# Density of states near the Fermi level and work function for a set of films that contain calcium

The table below lists the density of states near the Fermi level and work function of 8 films that contain calcium, calculated with PBEsol in GPAW. The structures used here are those obtained from a relaxation with PBE.

| crystal | crystal structure | film | DOS within 0.2 eV of the Fermi level (states/eV per atom) | work function (eV) |
|---|---|---|---|---|
| BaCaSi2(001) | – | 8 Å, Ba at the surface | 0.518 | 2.137 |
| CaMg3Cd2(110) | – | 8 Å, Ca at the surface | 0.498 | 2.545 |
| SrCaSi2(001) | – | 8 Å, Sr at the surface | 0.473 | 2.808 |
| CaAl2C2(110) | P2/m | 10.0 Å | 0.212 | 3.367 |
| CaSi(001) | – | 8 Å, Ca at the surface | 0.484 | 3.432 |
| CaSi2(11-20) | CdI2 type | 9.7 Å | 0.272 | 3.989 |
| SrCaGe4(11-20) | – | 8 Å, Ca at the surface | 0.387 | 4.048 |
| CaAl2Ge2(10-11) | P-3m1 | 13.0 Å | 0.071 | 4.235 |

Of the crystals in the table, BaCaSi2(001) has the highest density of states near the Fermi level (0.518 states/eV per atom) and CaAl2Ge2(10-11) the lowest (0.071 states/eV per atom). Crystals with a larger work function tend to have a lower density of states near the Fermi level. SrCaGe4(11-20) and CaAl2C2(110) run against this tendency. SrCaGe4(11-20) has the larger work function of the two (4.048 eV against 3.367 eV), yet its density of states near the Fermi level is higher (0.387 states/eV per atom against 0.212 states/eV per atom).